We begin with a table of 8 crystals that contain hafnium. It shows the elastic constant C11, volume per atom and longitudinal speed of sound of each crystal, calculated in MACE with MACE-MPA-0.

```
crystal     structure  C11 (GPa)  volume per atom (Å³)  longitudinal speed of sound (km/s)
HfTi2CN2        P-3m1     503.90                 10.52                               7.750
HfWMoC2           R3m     430.95                 12.54                               5.612
ZrHf3Nb2N6      P-3m1     426.30                 11.56                               6.343
ZrHfTiSiO8      I-4m2     338.50                 11.91                               7.257
Y4Hf3SnO14       R-3m     309.42                 13.20                               6.648
HfRhSi          P-62m     293.01                 15.90                               5.333
Hf2AlC       P6_3/mmc     267.25                 16.58                               5.245
HfRuN            P3m1     191.99                 13.27                               4.106
```

There is a general tendency for the volume per atom to be smaller where the longitudinal speed of sound is higher. The trend does not hold for ZrHfTiSiO8 and ZrHf3Nb2N6. Although the longitudinal speed of sound of ZrHfTiSiO8 is higher (7.257 km/s compared with 6.343 km/s), its volume per atom of 11.91 Å³ is larger than the 11.56 Å³ of ZrHf3Nb2N6. Among these crystals, the longitudinal speed of sound is highest for HfTi2CN2 and lowest for HfRuN, with values of 7.750 km/s and 4.106 km/s respectively.